For 7 crystals that contain cobalt, the volume per atom, density and formation energy were calculated with LAK in VASP 6.6.1 and are given in the table. Values of the mean atomic mass derive from the formula rather than from the calculations.

```
crystal   structure  mean atomic mass (u)  volume per atom (Å³)  density (g/cm³)  formation energy (eV/atom)
NaCoO2         R-3m                    28                  9.54            4.956                       −1.73
NbAlCo2     Heusler                    59                 13.66            7.225                       −0.42
TiAl2Co      P4/mmm                    40                 13.95            4.784                       −0.41
NbCo2Ir     Heusler                   101                 14.29           11.705                       −0.20
CoIr2Sn3       Cmmm                   133                 19.44           11.383                       −0.05
CoNiSiGe       Pmm2                    55                 12.19            7.437                       −0.02
Co2IrSn3       Cmmm                   111                 18.43           10.004                        0.10
```

A tendency is seen for the volume per atom to be larger in crystals whose mean atomic mass is higher. This does not hold for NbAlCo2 and TiAl2Co. The mean atomic mass of NbAlCo2 is higher, 59 u against 40 u, while its volume per atom is smaller, 13.66 Å³ against 13.95 Å³. Crystals that contain iridium, 3 in number, have a mean volume per atom of 17.39 Å³. For the others the mean is 12.33 Å³.